Gap between filled and empty levels, outward shift of the neighbours and maximum shift of a host atom of point defects in crystals that contain boron

This table gives gap between filled and empty levels, outward shift of the neighbours and maximum shift of a host atom for 10 point defects in crystals that contain boron. Calculations done in VASP 6.6.1 at the r2SCAN level.

| crystal | crystal structure | defect | gap between filled and empty levels (eV) | mean outward shift of neighbours (Å) | max. shift of a host atom (Å) |
|---|---|---|---|---|---|
| AlBP2 | P3m1 | B vacancy (site 2 of 3), cell of 47 atoms | 0.000 | -0.3 | 1.772 |
| BaTiB2O6 | R-3 | O vacancy, cell of 29 atoms | 1.423 | -0.3 | 0.430 |
| Ga5BP6 | P3m1 | B-on-Ga antisite (site 2 of 5), cell of 36 atoms | 0.817 | -0.3 | 0.297 |
| B2PN | P-4m2 | P vacancy, cell of 31 atoms | 0.000 | -0.3 | 0.427 |
| B12AsP | R3m | B-on-P antisite, cell of 56 atoms | 0.000 | -0.1 | 0.197 |
| GaBP2 | R3m | P-on-Ga antisite, cell of 28 atoms | 0.387 | 0.0 | 0.230 |
| Al2GaB3N6 | P31m | Ga-on-Al antisite, cell of 36 atoms | 4.520 | 0.0 | 0.058 |
| AlB4Sb4N | R3m | Sb vacancy (site 4 of 4), cell of 29 atoms | 0.000 | 0.1 | 0.634 |
| AlBN2 | R3m | N vacancy (next to 1 Al and 3 B), cell of 27 atoms | 0.000 | 0.1 | 0.381 |
| BPO4 | I-4 | P-on-B antisite, cell of 30 atoms | 4.174 | 0.1 | 0.676 |

Maximum shift of a host atom shows no clear dependence on gap between filled and empty levels in these rows.